Survey of lead vacancies: maximum gap near the Fermi level and maximum shift of a host atom

The table lists the maximum gap near the Fermi level and maximum shift of a host atom of 14 lead vacancies, all calculated with PBE in VASP 6.6.1.

| crystal | crystal structure | defect | max. gap near the Fermi level (eV) | max. shift of a host atom (Å) |
|---|---|---|---|---|
| CdPb5TeS5 | Cm | Pb vacancy (site 5 of 5), cell of 23 atoms | 0.8 | 0.83 |
| ZrTiPb2O6 | P4mm | Pb vacancy, cell of 29 atoms | 1.8 | 0.66 |
| HfTiPb2O6 | P4mm | Pb vacancy, cell of 29 atoms | 1.9 | 0.62 |
| Ti2SnPb3O9 | Pm | Pb vacancy (site 3 of 3), cell of 29 atoms | 1.4 | 0.55 |
| PbClF | P4/nmm | Pb vacancy, cell of 23 atoms | 3.2 | 0.47 |
| Ca2PbO4 | Pbam | Pb vacancy, cell of 27 atoms | 1.1 | 0.32 |
| Pb2TeSe | Pm | Pb vacancy (site 1 of 6), cell of 23 atoms | 0.7 | 0.23 |
| SnPbTeSe | R3m | Pb vacancy, cell of 27 atoms | 0.5 | 0.22 |
| Pb5TeS4 | R-3m | Pb vacancy (site 2 of 3), cell of 29 atoms | 0.9 | 0.19 |
| Pb4TeSeS2 | P2/m | Pb vacancy (next to 3 S, 1 Se and 2 Te), cell of 31 atoms | 0.5 | 0.18 |
| CdPbTeSe | R3m | Pb vacancy, −0.5% biaxial strain in the (0001) plane, cell of 27 atoms | 0.6 | 0.17 |
| MgPb3Se4 | R-3m | Pb vacancy (site 2 of 2), cell of 31 atoms | 0.6 | 0.12 |
| PbS | rock salt | Pb vacancy, cell of 31 atoms | 0.5 | 0.08 |
| PbTe | rock salt | Pb vacancy, cell of 31 atoms | 0.8 | 0.04 |

Of all entries, the Pb vacancy in CdPb5TeS5 shows the largest maximum shift of a host atom and the Pb vacancy in PbTe the smallest maximum shift of a host atom. Crystals with a larger maximum gap near the Fermi level mostly have a larger maximum shift of a host atom as well.

The Pb vacancy in PbTe and the Pb vacancy in SnPbTeSe go against the tendency. With 0.8 eV against 0.5 eV, the maximum gap near the Fermi level of the Pb vacancy in PbTe is larger, while its maximum shift of a host atom, 0.04 Å, is smaller than that of the Pb vacancy in SnPbTeSe, 0.22 Å. Another exception: the Pb vacancy in PbClF has a larger maximum gap near the Fermi level than the Pb vacancy in CdPb5TeS5 (3.2 eV against 0.8 eV), yet its maximum shift of a host atom is smaller, 0.47 Å compared with 0.83 Å. The 3 crystals that contain titanium have a mean maximum shift of a host atom of 0.61 Å, the others one of 0.26 Å.